### Crystals that contain arsenic: Young's modulus and longitudinal speed of sound

The values of Young's modulus and longitudinal speed of sound in the table come from PBE calculations in GPAW on 8 crystals that contain arsenic. The column for mean atomic mass follows directly from each formula and involves no calculation of the crystal.

```
crystal              Young's modulus (GPa)  longitudinal speed of sound (km/s)  mean atomic mass (u)
CaMgAsI (Pmm2)                          13                               3.174                 66.55
RbAsF6 (R-3)                            14                               2.245                 34.30
Li4Zn3CdAs4 (P-43m)                     90                               4.639                 53.00
Al4As3P (Pm)                            93                               5.959                 45.46
GaAlAs2 (R3m)                           99                               5.239                 61.64
AlGa2As3 (P3m1)                         99                               5.089                 65.20
Ga2AsP (R3m)                           110                               5.352                 61.34
TiAs (rock salt)                       157                               5.852                 61.39
```

Of all entries, Al4As3P has the highest longitudinal speed of sound, at 5.959 km/s, and RbAsF6 has the lowest, at 2.245 km/s. Where the longitudinal speed of sound is higher, the Young's modulus is usually higher too. Al4As3P and Ga2AsP run against this tendency: Al4As3P has the higher longitudinal speed of sound of the two (5.959 km/s against 5.352 km/s), yet its Young's modulus, 93 GPa, is lower than that of Ga2AsP, 110 GPa. Compare Al4As3P and TiAs: the longitudinal speed of sound is almost equal (5.959 km/s, 5.852 km/s), whereas the Young's modulus differs clearly (93 GPa, 157 GPa).